### Crystals that contain selenium and their calculated formation energy, Poisson's ratio and Young's modulus

We list below the formation energy, Poisson's ratio and Young's modulus of 16 crystals that contain selenium. None of these numbers is measured: all come from PET-OMat-S+D3(BJ) calculations run in UPET.

\begin{tabular}{lrrrr}
\hline
crystal & structure & formation energy (eV/atom) & Poisson's ratio & Young's modulus (GPa) \\
\hline
FeSeS & P2\_12\_12 & -0.566 & 0.21 & 265.70 \\
W3MoTeSe4S3 & Pm & -0.666 & 0.23 & 92.41 \\
W2MoTe3Se3 & Cm & -0.347 & 0.23 & 89.26 \\
W2MoSe3S3 & Cm & -0.783 & 0.23 & 89.25 \\
Mo2TeSe3 & Cm & -0.574 & 0.25 & 85.62 \\
WMoSe3S & P2\_1/m & -0.705 & 0.24 & 85.47 \\
Mo3TeSe4S & Cm & -0.659 & 0.24 & 83.30 \\
PtSnSe2S2 & Pm & -0.449 & 0.26 & 75.46 \\
TiSn3SeS7 & Cm & -0.685 & 0.26 & 55.57 \\
Mg3Zn5Te2Se6 & P1 & -0.760 & 0.33 & 51.49 \\
As4Se3S3 & Cm & -0.157 & 0.23 & 49.78 \\
Sn3Se4S2 & Cm & -0.426 & 0.27 & 47.32 \\
Bi4Sb4Te3Se3S6 & Pm & -0.283 & 0.29 & 44.10 \\
Bi2Sb2TeSe3S2 & Cm & -0.301 & 0.28 & 43.43 \\
Cd4HgSe5 & Imm2 & -0.469 & 0.37 & 37.45 \\
Cd3HgTe3Se & Cm & -0.315 & 0.36 & 33.32 \\
\hline
\end{tabular}

As a rule of thumb, a higher Young's modulus goes with a lower Poisson's ratio in this table, with some exceptions. Mo2TeSe3 and As4Se3S3 go against the tendency. Although the Young's modulus of Mo2TeSe3 is higher (85.62 GPa versus 49.78 GPa), its Poisson's ratio is higher than that of As4Se3S3 (0.25 versus 0.23). The Poisson's ratio ranges from 0.21 for FeSeS up to 0.37 for Cd4HgSe5.

It should be remembered that not all of these crystals are known to be makeable. Calculations of this kind cannot settle that, and some exist only on paper.